## Data on band gaps for crystals that contain lithium

Listed below are 7 crystals that contain lithium with their band gaps, as obtained from PBE+SOC calculations in GPAW. The calculations used structures previously relaxed with PBEsol. The mean atomic mass derives from the composition alone and was not part of the calculations.

| crystal | structure | band gap (eV) | mean atomic mass (u) |
|---|---|---|---|
| Li3TaTe2Se2 | Cmm2 | 1.854 | 76.86 |
| LiCuSn | P6_3/mmc | 0.000 | 63.07 |
| LiNbO3 | R3c | 3.453 | 29.57 |
| LiInTe2 | R-3m | 0.000 | 94.24 |
| LiTaO3 | R3c | 3.607 | 47.18 |
| Li2TaNbO6 | R3 | 3.438 | 38.37 |
| LiInTe2 | Fd-3m | 0.000 | 94.24 |

A higher mean atomic mass mostly goes with a smaller band gap in this set. Against the trend, Li3TaTe2Se2, although its mean atomic mass (76.86 u) is higher than that of LiCuSn (63.07 u), has a band gap of 1.854 eV, which is larger than the 0.000 eV of LiCuSn. Averaged over the 3 crystals that contain oxygen, the band gap is 3.499 eV. Over the others it is 0.464 eV.